# Calculated density, mean nearest-neighbour distance and formation energy of crystals of four elements

For 17 crystals of four elements, the density, mean nearest-neighbour distance and formation energy were calculated with PET-OMat-S, using UPET, and are collected in the following table. The mean atomic mass is listed for reference. It follows from the formula and is not a result of the calculations.

```
crystal	structure	density (g/cm³)	mean atomic mass (u)	mean nearest-neighbour distance (Å)	formation energy (eV/atom)
Al3In2B3N8	Pm	4.7	28	1.7049	-0.54
NaZn2CuH6	Fm-3m	4.0	22	1.9447	0.29
Si3GeSn2C4	P3m1	5.0	44	2.0322	0.46
AlGaAsN	Pmc2_1	4.7	46	2.0886	-0.45
Sc3AlGaN5	Cm	4.7	30	2.1316	-1.38
CrW2MoC4	Cm	11.7	70	2.1494	-0.11
Nb3MoCN3	Pmm2	8.1	54	2.1801	-0.67
Ta2Mo4CN5	P3m1	11.0	69	2.1844	-0.54
AlGaFe4Co6	I4/mmm	8.0	56	2.4561	-0.19
Ga4CdAs4S	R3m	5.0	72	2.4717	-0.39
CaMgAl8Co2	Cmmm	3.1	33	2.5256	-0.29
TiTa4Al18W	Cmmm	6.3	60	2.7071	-0.30
LaPrAl2Si2	Imm2	4.8	65	2.7169	-0.66
Mg3SnTe2Se2	Pmmm	4.9	76	2.8899	-0.79
AlGa2InSb4	P222	6.3	96	2.9188	0.04
Cs2GePbBr6	P4/mmm	4.3	103	3.0882	-1.33
CsK3Ag2Bi2	Pm	4.6	110	3.2819	-0.32
```

No clear relation between the mean nearest-neighbour distance and the formation energy can be seen in this table. Of all crystals listed, Si3GeSn2C4 has the highest formation energy, at 0.46 eV/atom, and Sc3AlGaN5 the lowest, at -1.38 eV/atom. A clear difference in formation energy (-1.38 eV/atom against -0.11 eV/atom) is found between Sc3AlGaN5 and CrW2MoC4, even though their mean nearest-neighbour distances (2.1316 Å and 2.1494 Å) are close.